The table lists the density of states near the Fermi level and maximum atomic spin moment of 7 sheets that contain vanadium, calculated with LDA in Quantum ESPRESSO. Before these calculations, all structures had been relaxed with PBE+D3(BJ).

```
crystal          form  DOS within 0.2 eV of the Fermi level (states/eV per atom)  max. spin moment of an atom (μB)
TaVTe4       2 layers                                                      0.708                              0.70
VS2      single layer                                                      0.788                              0.00
VTeSe        2 layers                                                      0.805                              0.54
V2CO2        3 layers                                                      0.825                              0.23
VSe2     single layer                                                      0.849                              0.00
VClO         2 layers                                                      0.896                              1.48
VAsBr    single layer                                                      1.115                              0.65
```

Here the maximum atomic spin moment says little about the density of states near the Fermi level.